**Calculated birefringence, lattice parameter a and band gap for crystals of space group I4_1md**

This entry records birefringence, lattice parameter a and band gap of 8 crystals of space group I4_1md. The values were calculated with r2SCAN, using the unnamed code. The mean atomic mass was derived from the formula alone.

\begin{tabular}{lrrrr}
\hline
crystal & mean atomic mass (u) & birefringence, extraordinary less ordinary index & a (Å) & band gap (eV) \\
\hline
Ga2TeSe2 & 85.00 & -0.0948 & 7.34 & 2.12 \\
Ga2TeS2 & 66.23 & -0.0823 & 7.14 & 2.49 \\
Al2TeS2 & 49.14 & -0.0562 & 7.11 & 3.12 \\
ZrTiO4 & 33.85 & 0.1599 & 6.70 & 2.75 \\
HfTiO4 & 48.39 & 0.1558 & 6.68 & 2.78 \\
TiSnO4 & 38.43 & 0.1519 & 6.62 & 2.20 \\
MgZnF4 & 27.61 & 0.0206 & 6.59 & 5.52 \\
HfSiO4 & 45.10 & 0.0683 & 6.40 & 3.97 \\
\hline
\end{tabular}

Of the crystals listed, ZrTiO4 had the highest birefringence, 0.1599, and Ga2TeSe2 the lowest birefringence, -0.0948. Where the mean atomic mass was higher, the birefringence was mostly lower. HfTiO4 and MgZnF4 did not fit the tendency. HfTiO4 had the higher mean atomic mass, 48.39 u against 27.61 u, and still the higher birefringence, 0.1558 against 0.0206. A mean birefringence of -0.0778 was found for the 3 crystals that contain tellurium, and of 0.1113 for the others. Although Al2TeS2 and HfTiO4 were close in mean atomic mass (49.14 u, 48.39 u), their birefringence was not: -0.0562 for Al2TeS2, 0.1558 for HfTiO4.